**Table of net spin moments per atom for crystals of space group P4_2/mnm**

Calculations with rSCAN, performed in VASP, yield the net spin moments per atom of the 6 crystals of space group P4_2/mnm listed below. Before these calculations, the structures were relaxed with r2SCAN. Mean atomic masses are included for reference. They are fixed by the formula and are not calculated quantities.

```
crystal   mean atomic mass (u)  net moment per atom (μB)
Fe2TeSe6                 79.24                       0.7
Fe2TeS6                  47.96                       0.7
CrO2                     28.00                       0.7
VO2                      27.65                       0.3
Fe2TeO6                  37.25                       1.1
Ta2NiO6                  57.40                       0.2
```

With respect to the net spin moment per atom, the extremes are Fe2TeO6 at 1.1 μB and Ta2NiO6 at 0.2 μB. For the crystals in the table, the mean atomic mass does not follow the net spin moment per atom in any evident way. Of the crystals listed, 3 contain tellurium. Their mean net spin moment per atom is 0.8 μB, while that of the others is 0.4 μB.